Calculated Young's modulus and basal-plane lattice thermal conductivity at 300 K for crystals of space group R-3m

This report covers 9 crystals of space group R-3m. Their Young's modulus and basal-plane lattice thermal conductivity at 300 K were obtained from PBEsol calculations carried out with VASP 6.6.1.

| crystal | Young's modulus (GPa) | basal-plane lattice thermal conductivity at 300 K (W/(m K)) |
|---|---|---|
| Y2ScInN4 | 271.5 | 9.59 |
| Sc2GaInN4 | 257.4 | 7.92 |
| RbLuS2 | 76.6 | 5.49 |
| YTlS2 | 74.2 | 2.48 |
| YTlSe2 | 65.6 | 1.73 |
| CsYSe2 | 58.0 | 2.78 |
| Sr2PCl | 52.0 | 2.44 |
| RbBiSe2 | 50.2 | 1.78 |
| Ba2PCl | 43.5 | 2.41 |

Sorted from the highest Young's modulus to the lowest Young's modulus, the list starts with Y2ScInN4 at 271.5 GPa and ends with Ba2PCl at 43.5 GPa. Most crystals with a higher Young's modulus also show a higher basal-plane lattice thermal conductivity at 300 K, but this holds as a tendency rather than a rule. An example that breaks the trend is YTlSe2, which has a higher Young's modulus than Sr2PCl (65.6 GPa and 52.0 GPa) but a basal-plane lattice thermal conductivity at 300 K that is lower (1.73 W/(m K) and 2.44 W/(m K)).